The table lists the densities of states near the Fermi level of 11 crystals that contain silicon, calculated with PBEsol in GPAW. Structures used here come from an earlier relaxation with PBE. The mean atomic mass is taken from the formula rather than from the calculations.

| crystal | structure | mean atomic mass (u) | DOS within 0.2 eV of the Fermi level (states/eV per atom) |
|---|---|---|---|
| ZrSiGe | Fdd2 | 64.0 | 0.345 |
| Hf4PtSi3 | Pm | 124.2 | 0.581 |
| NiSi | P2_13 | 43.4 | 0.342 |
| TiTaSiGe | Pmmm | 82.4 | 0.480 |
| NiSi | CsCl type | 43.4 | 0.311 |
| PdSi | P2_13 | 67.3 | 0.324 |
| Hf4Si3Ge | P2/m | 108.9 | 0.456 |
| TiTaSiGe | Pmmn | 82.4 | 0.463 |
| Si3C | Pmma | 24.1 | 0.147 |
| TiTaSi4 | Amm2 | 56.9 | 0.459 |
| HfNbSiC | R3m | 77.9 | 0.698 |

- HfNbSiC has the highest density of states near the Fermi level, 0.698 states/eV per atom, while Si3C has the lowest, 0.147 states/eV per atom.
- Crystals with a higher density of states near the Fermi level mostly have a higher mean atomic mass as well.
- HfNbSiC and Hf4Si3Ge go against this tendency. The density of states near the Fermi level of HfNbSiC is higher (0.698 states/eV per atom against 0.456 states/eV per atom), yet its mean atomic mass is lower: 77.9 u against 108.9 u.
- The density of states near the Fermi level hardly differs between Hf4Si3Ge (0.456 states/eV per atom) and TiTaSi4 (0.459 states/eV per atom), while the mean atomic mass does: 108.9 u against 56.9 u.
- The 3 crystals that contain hafnium have a mean density of states near the Fermi level of 0.578 states/eV per atom, the others one of 0.359 states/eV per atom.